## Crystals of space group Pm: density, effective hole mass, effective electron mass and formation energy

Below are the density, effective hole mass, effective electron mass and formation energy of 6 crystals of space group Pm, as calculated using PBEsol in GPAW 26.7.0.

| crystal | density (g/cm³) | hole mass (mₑ) | electron mass (mₑ) | formation energy (eV/atom) |
|---|---|---|---|---|
| ZrHfTiGeO8 | 6.4 | 1.83 | 0.836 | -2.9112 |
| HfSi2GeO8 | 6.4 | 1.62 | 0.551 | -2.5688 |
| SiGeSn2O8 | 6.2 | 1.53 | 0.236 | -1.9145 |
| AlGaIn2SeS3 | 4.8 | 0.48 | 0.357 | -0.6006 |
| Cd4SeS3 | 5.1 | 0.27 | 0.100 | -0.6186 |
| Zn2Cd2Se3S | 5.3 | 0.24 | 0.087 | -0.6232 |

AlGaIn2SeS3 shows the highest formation energy in the table, at -0.6006 eV/atom, whilst ZrHfTiGeO8 shows the lowest, at -2.9112 eV/atom. The data suggest that the formation energy is generally lower for crystals with a higher density. For the 3 entries that contain sulfur, the mean formation energy is -0.6141 eV/atom. The remaining entries have a mean of -2.4648 eV/atom.